**Computed density, band gap and volume per atom across crystals that contain sodium**

We calculated the density, band gap and volume per atom for 16 crystals that contain sodium using r2SCAN in VASP 6.6.1, and the results are gathered in the table. The mean atomic mass in the table is taken from the formula, not from the calculations.

| crystal | density (g/cm³) | band gap (eV) | volume per atom (Å³) | mean atomic mass (u) |
|---|---|---|---|---|
| Na3LiCl4 (Pm-3m) | 2.18 | 6.249 | 20.697 | 27.21 |
| Na2LiF4 (spinel) | 2.44 | 0.000 | 12.520 | 18.42 |
| Na3BSeS2 (C2/c) | 2.45 | 2.799 | 21.575 | 31.84 |
| Na3LiBr4 (P-43m) | 2.57 | 4.959 | 31.899 | 49.44 |
| Na3BrCl2 (I4/mmm) | 2.62 | 5.535 | 23.256 | 36.63 |
| NaF (rock salt) | 2.90 | 7.366 | 12.025 | 20.99 |
| Na2PtSi2 (P-3m1) | 3.45 | 0.000 | 28.634 | 59.45 |
| Cs5Rb6NaO12 (Pmm2) | 4.08 | 1.710 | 23.626 | 58.01 |
| NaNbO3 (cubic perovskite) | 4.43 | 2.070 | 12.292 | 32.78 |
| KNaNb2O6 (Pmma) | 4.56 | 1.989 | 12.529 | 34.39 |
| NaLiGe4N6 (Cm) | 4.72 | 2.975 | 11.856 | 33.71 |
| NaSbTe2 (R-3m) | 5.24 | 0.968 | 31.703 | 99.99 |
| NaLaBiI (P4/mmm) | 5.76 | 0.248 | 35.874 | 124.44 |
| NaLaRu2O6 (Imm2) | 6.53 | 0.000 | 11.707 | 46.00 |
| NaBi (P4/mmm) | 6.83 | 0.000 | 28.206 | 115.98 |
| NaFeBi2O6 (R3) | 7.31 | 0.541 | 13.459 | 59.28 |

Looking down the table, you will see that a higher mean atomic mass mostly comes with a larger volume per atom, although not in every case. There are exceptions, Na3LiCl4 among them. Its volume per atom (20.697 Å³) is larger than that of NaLaRu2O6 (11.707 Å³), while its mean atomic mass (27.21 u) is lower than that of NaLaRu2O6 (46.00 u). At 35.874 Å³, NaLaBiI tops the table in volume per atom, while NaLaRu2O6 sits at the bottom with 11.707 Å³.